**Table of density and mean nearest-neighbour distance, crystals of space group P2_13**

Calculated values (WC, SIESTA) of the density and mean nearest-neighbour distance are tabulated for 8 crystals of space group P2_13. Mean atomic masses are taken from the formulas, not from the calculations.

| crystal | density (g/cm³) | mean nearest-neighbour distance (Å) | mean atomic mass (u) |
|---|---|---|---|
| FeSi | 6.47 | 2.27 | 42.0 |
| CoSi | 6.77 | 2.31 | 43.5 |
| RuTeSe | 8.44 | 2.57 | 102.5 |
| FeGe | 8.59 | 2.35 | 64.2 |
| CoGe | 9.04 | 2.37 | 65.8 |
| HfSn | 11.12 | 2.93 | 148.6 |
| FePb | 11.52 | 2.77 | 131.5 |
| PtSi | 12.45 | 2.45 | 111.6 |

The mean nearest-neighbour distance of HfSn, 2.93 Å, is the largest mean nearest-neighbour distance in the table. At the other end stands FeSi with 2.27 Å. The mean nearest-neighbour distance and the mean atomic mass tend to increase together. Against the tendency, the mean atomic mass of RuTeSe is lower than that of PtSi (102.5 u against 111.6 u), although RuTeSe has the larger mean nearest-neighbour distance (2.57 Å against 2.45 Å).